Below are density, mean nearest-neighbour distance and band gap for 8 crystals of space group R3m that contain oxygen. These are calculated values, obtained with r2SCAN in VASP. Mean atomic mass comes from the chemical formula, not from the calculations.

| crystal | mean atomic mass (u) | density (g/cm³) | mean nearest-neighbour distance (Å) | band gap (eV) |
|---|---|---|---|---|
| MgZnCd2O4 | 47.31 | 5.6 | 2.021 | 0.71 |
| ZnFe4NiO8 | 33.96 | 5.3 | 1.955 | 0.63 |
| Sc2ZnO4 | 31.33 | 4.2 | 2.019 | 3.19 |
| Lu2O3 | 79.59 | 9.2 | 2.166 | 3.16 |
| MgFe4NiO8 | 31.03 | 4.8 | 1.955 | 0.67 |
| ScZnInO4 | 41.31 | 5.4 | 2.034 | 2.28 |
| ZrTiPb2O6 | 64.95 | 8.0 | 2.061 | 2.98 |
| LaAlO3 | 42.78 | 5.2 | 1.963 | 3.92 |

The highest density is found for Lu2O3, with 9.2 g/cm³. The lowest is found for Sc2ZnO4, with 4.2 g/cm³. Crystals with a higher density mostly have a higher mean atomic mass as well. ZnFe4NiO8 and LaAlO3 go against this tendency. ZnFe4NiO8 has the higher density of the two (5.3 g/cm³ against 5.2 g/cm³). Yet its mean atomic mass is lower: 33.96 u against 42.78 u.

Whether every crystal here can be made is not shown by these calculations. Some are known only on paper.